This table reports calculated density of states near the Fermi level, work function and mean nearest-neighbour distance for 15 films that contain tin. The calculations used PBEsol in VASP.

\begin{tabular}{lrrrrr}
\hline
crystal & crystal structure & film & DOS within 0.2 eV of the Fermi level (states/eV per atom) & work function (eV) & mean nearest-neighbour distance (Å) \\
\hline
SnGeSiC(11-20) & P3m1 & 5.6 Å & 0.3 & 4.96 & 2.05 \\
Sn5Se2O8(100) & – & 12 Å, Se at the surface & 0.1 & 4.82 & 2.13 \\
AlCu6Sn(0001) & – & 8 Å, Al at the surface & 0.5 & 4.82 & 2.58 \\
Al3Ga5Au5Sn2(110) & – & 11 Å, Sn at the surface & 0.4 & 4.37 & 2.58 \\
CuAu2Sn(10-10) & – & 8 Å, Cu at the surface & 0.3 & 4.93 & 2.59 \\
ZnIrRuSn(110) & P4mm & 6.6 Å & 1.0 & 4.82 & 2.61 \\
PdPtSnSb(11-20) & P3m1 & 6.2 Å & 0.5 & 4.51 & 2.63 \\
NiSnTe2(001) & – & 13 Å, Ni at the surface & 0.8 & 4.63 & 2.65 \\
NiAuSn(001) & I4/mmm & 12.5 Å & 0.7 & 4.51 & 2.65 \\
CdSnAs2(11-20) & R-3m & 8.0 Å & 0.4 & 4.68 & 2.71 \\
InAgSn(11-20) & P3m1 & 8.7 Å & 0.3 & 4.20 & 2.79 \\
ZnSnSb2(001) & P-4m2 & 18.8 Å & 0.3 & 4.58 & 2.87 \\
SnSb(001) & rock salt & 15.2 Å & 0.5 & 4.26 & 2.96 \\
Na2HgSn(110) & F-43m & 7.6 Å & 0.3 & 2.54 & 3.03 \\
Mg3Sn(0001) & P6\_3/mmc & 5.2 Å & 0.5 & 3.87 & 3.12 \\
\hline
\end{tabular}

The data show a tendency for the work function to be smaller in crystals whose mean nearest-neighbour distance is larger. CdSnAs2(11-20) and Al3Ga5Au5Sn2(110) run counter to this trend. The mean nearest-neighbour distance is 2.71 Å for CdSnAs2(11-20) and 2.58 Å for Al3Ga5Au5Sn2(110), whereas the work function is 4.68 eV and 4.37 eV, so that the work function of CdSnAs2(11-20) is larger despite its larger mean nearest-neighbour distance. With 3.12 Å, Mg3Sn(0001) shows the largest mean nearest-neighbour distance of the crystals listed, whereas SnGeSiC(11-20) shows the smallest mean nearest-neighbour distance, 2.05 Å.